## Calculated substitution energy, change in volume per atom, gap between filled and empty levels and distance to the site's neighbours for point defects in crystals that contain hafnium

Below are the substitution energy, change in volume per atom, gap between filled and empty levels and distance to the site's neighbours of 6 point defects in crystals that contain hafnium. They were calculated with CP2K 2026.2, using rev-vdW-DF2.

| crystal | crystal structure | defect | substitution energy (eV) | change in volume (%) | gap between filled and empty levels (eV) | mean distance to neighbours (Å) |
|---|---|---|---|---|---|---|
| HfSnSe4 | P-3m1 | In-doped, cell of 24 atoms | 3.605 | -0.63 | 0.00 | 2.788 |
| ZrHfS4 | P2/m | As-doped, +2% biaxial strain in the (100) plane, cell of 24 atoms | 2.777 | -0.88 | 0.00 | 2.694 |
| HfSn3O8 | C222 | Sb-doped, cell of 48 atoms | 1.786 | 0.95 | 0.00 | 2.121 |
| Hf2Se3S | Pm | Te-doped, cell of 24 atoms | 0.893 | 1.96 | 0.39 | 2.888 |
| Ba2HfTiO6 | Fm-3m | Zr-doped, cell of 40 atoms | 0.678 | 0.47 | 2.30 | 2.115 |
| HfS3 | P2_1/m | Zr-doped, cell of 48 atoms | -0.129 | 0.25 | 1.17 | 2.633 |

As a tendency, the substitution energy was lower for crystals with a larger gap between filled and empty levels. One exception was Zr-doped Ba2HfTiO6: its gap between filled and empty levels was larger than that of Zr-doped HfS3 (2.30 eV against 1.17 eV), yet its substitution energy was higher (0.678 eV against -0.129 eV).

All defects were treated as neutral. Their energies referred to atoms exchanged with the pure elements.